For this exercise we calculated the Fermi velocities of 9 crystals with the Heusler structure with LDA, using FLEUR, and collected the results in the table. Keep in mind that the geometries come from a PBE relaxation carried out beforehand. The mean atomic mass is included for comparison. It is taken from the formula and does not depend on the calculations.

<table>
<tr><th>crystal</th><th>mean Fermi velocity (×10⁵ m/s)</th><th>mean atomic mass (u)</th></tr>
<tr><td>FeCo2Si</td><td>2.242</td><td>50.45</td></tr>
<tr><td>NbMn2Al</td><td>2.244</td><td>57.44</td></tr>
<tr><td>NbIrRu2</td><td>2.340</td><td>121.82</td></tr>
<tr><td>MnCo2Sb</td><td>2.661</td><td>73.64</td></tr>
<tr><td>TiNbRu2</td><td>3.224</td><td>85.73</td></tr>
<tr><td>NbMnRu2</td><td>3.348</td><td>87.50</td></tr>
<tr><td>Al2CoIr</td><td>3.433</td><td>76.28</td></tr>
<tr><td>Li2LuIn</td><td>3.885</td><td>75.92</td></tr>
<tr><td>Al2CoRu</td><td>4.516</td><td>53.49</td></tr>
</table>

We looked for a link between the mean atomic mass and the Fermi velocity in this table and found none that is clear. The Fermi velocity is highest for Al2CoRu, at 4.516 ×10⁵ m/s, and lowest for FeCo2Si, at 2.242 ×10⁵ m/s.